The volume per atom, minimum direct gap and formation energy of crystals of space group P1

For 10 crystals of space group P1, we calculated the volume per atom, minimum direct gap and formation energy with r2SCAN in VASP, and the results are listed in the table. Unlike the other columns, the mean atomic mass needs no calculation, since the formula alone fixes it.

| crystal | mean atomic mass (u) | volume per atom (Å³) | minimum direct gap (eV) | formation energy (eV/atom) |
|---|---|---|---|---|
| Mg3CdSi2Ge2N8 | 31.18 | 11.51 | 3.3 | -0.92 |
| Mg3ZnSi2Sn2O12 | 31.19 | 11.14 | 3.2 | -2.48 |
| ZrGe2S2O4 | 40.51 | 17.50 | 3.0 | -1.78 |
| PtSi3P2 | 56.88 | 17.12 | 1.4 | -0.46 |
| Al3In5N8 | 47.94 | 13.42 | 1.2 | -0.66 |
| Zn2Si2SbAsP2 | 55.70 | 21.45 | 1.1 | -0.24 |
| Zn2Ge2SbAsP2 | 66.83 | 22.48 | 0.8 | -0.18 |
| Zn2Sn2SbAsP2 | 78.35 | 25.28 | 0.5 | -0.20 |
| Pt8SeS7 | 116.50 | 17.53 | 0.4 | -0.49 |
| ZnCu2SnSeS3 | 60.79 | 20.59 | 0.4 | -0.55 |

The series Zn2Si2SbAsP2 1.1 eV, Zn2Ge2SbAsP2 0.8 eV, Zn2Sn2SbAsP2 0.5 eV swaps one element for its heavier neighbour in the same group, and the minimum direct gap falls throughout. As a rule, the crystals with a higher mean atomic mass have a smaller minimum direct gap, though the rule is not strict.

Zn2Sn2SbAsP2 and ZnCu2SnSeS3 run against this: Zn2Sn2SbAsP2 has the higher mean atomic mass (78.35 u against 60.79 u), yet its minimum direct gap is larger (0.5 eV against 0.4 eV). If we split the table, the 4 crystals that contain silicon average 2.2 eV in minimum direct gap, and the rest average 1.1 eV.